The table lists the change in volume per atom and distance to the site's neighbours of 9 tantalum-doped crystals. All values were calculated with SevenNet-l3i5 in SevenNet.

| crystal | crystal structure | defect | change in volume (%) | mean distance to neighbours (Å) |
|---|---|---|---|---|
| WO3 | Cmcm | Ta-doped, cell of 32 atoms | 1.006 | 1.981 |
| Ba2FeMoO6 | Fm-3m | Ta-doped, cell of 40 atoms | −1.767 | 2.020 |
| ZrHf2C3 | P-3m1 | Ta-doped, cell of 24 atoms | −1.476 | 2.282 |
| SrTiO3 | cubic perovskite | Ta-doped, cell of 40 atoms | 1.352 | 1.983 |
| MoSnO4 | I4_1md | Ta-doped, cell of 24 atoms | 0.492 | 2.017 |
| ZrV2 | cubic Laves | Ta-doped, cell of 24 atoms | −1.088 | 3.006 |
| SrZrO3 | cubic perovskite | Ta-doped, cell of 40 atoms | −0.913 | 2.019 |
| Zr3HfCN3 | R3m | Ta-doped, cell of 32 atoms | −0.973 | 2.299 |
| HfO2 | P4_2/nmc | Ta-doped, cell of 24 atoms | −0.920 | 1.928 |

There is a trend in the table. Crystals with a larger change in volume per atom tend to have a smaller distance to the site's neighbours. The trend does not hold for Ta-doped SrTiO3 and Ta-doped HfO2. Ta-doped SrTiO3 has a change in volume per atom of 1.352 % and Ta-doped HfO2 one of −0.920 %. Still, the distance to the site's neighbours of Ta-doped SrTiO3 is larger: 1.983 Å against 1.928 Å. The 4 crystals that contain zirconium have a mean change in volume per atom of −1.113 %. For the rest, the mean is 0.033 %.